### Results for crystals that contain fluorine, mean nearest-neighbour distance and formation energy

With PET-MAD-S 1.6 in UPET 0.3.1, the mean nearest-neighbour distance and formation energy were calculated for 8 crystals that contain fluorine. The results are listed in the table. The column of mean atomic mass comes from the formula, not from the calculations.

```json
[
  {"crystal": "KInF4", "structure": "I-4m2", "mean atomic mass (u)": 38.3, "mean nearest-neighbour distance (Å)": 2.10, "formation energy (eV/atom)": -2.779},
  {"crystal": "PbF3", "structure": "Fm-3m", "mean atomic mass (u)": 66.0, "mean nearest-neighbour distance (Å)": 2.12, "formation energy (eV/atom)": -2.296},
  {"crystal": "NaLi4F5", "structure": "R-3m", "mean atomic mass (u)": 14.6, "mean nearest-neighbour distance (Å)": 2.05, "formation energy (eV/atom)": -3.120},
  {"crystal": "NaF", "structure": "zinc blende", "mean atomic mass (u)": 21.0, "mean nearest-neighbour distance (Å)": 2.20, "formation energy (eV/atom)": -2.830},
  {"crystal": "CaCdF4", "structure": "R-3m", "mean atomic mass (u)": 38.1, "mean nearest-neighbour distance (Å)": 2.33, "formation energy (eV/atom)": -3.397},
  {"crystal": "BaAlGeF", "structure": "P4/nmm", "mean atomic mass (u)": 64.0, "mean nearest-neighbour distance (Å)": 2.62, "formation energy (eV/atom)": -1.915},
  {"crystal": "CaF2", "structure": "P6_3/mmc", "mean atomic mass (u)": 26.0, "mean nearest-neighbour distance (Å)": 2.36, "formation energy (eV/atom)": -4.082},
  {"crystal": "KAlAgF5", "structure": "Pmmm", "mean atomic mass (u)": 33.6, "mean nearest-neighbour distance (Å)": 2.03, "formation energy (eV/atom)": -3.012}
]
```

The formation energy ranges from -4.082 eV/atom for CaF2 to -1.915 eV/atom for BaAlGeF. On the whole, the mean atomic mass is higher in crystals whose formation energy is higher. The trend is not without exceptions.

One exception is NaF compared with CaCdF4: NaF has the higher formation energy of the two (-2.830 eV/atom against -3.397 eV/atom), yet its mean atomic mass is lower (21.0 u against 38.1 u). NaLi4F5 and CaF2 also go against the tendency. NaLi4F5 has the higher formation energy (-3.120 eV/atom against -4.082 eV/atom). Yet its mean atomic mass is lower than that of CaF2: 14.6 u against 26.0 u.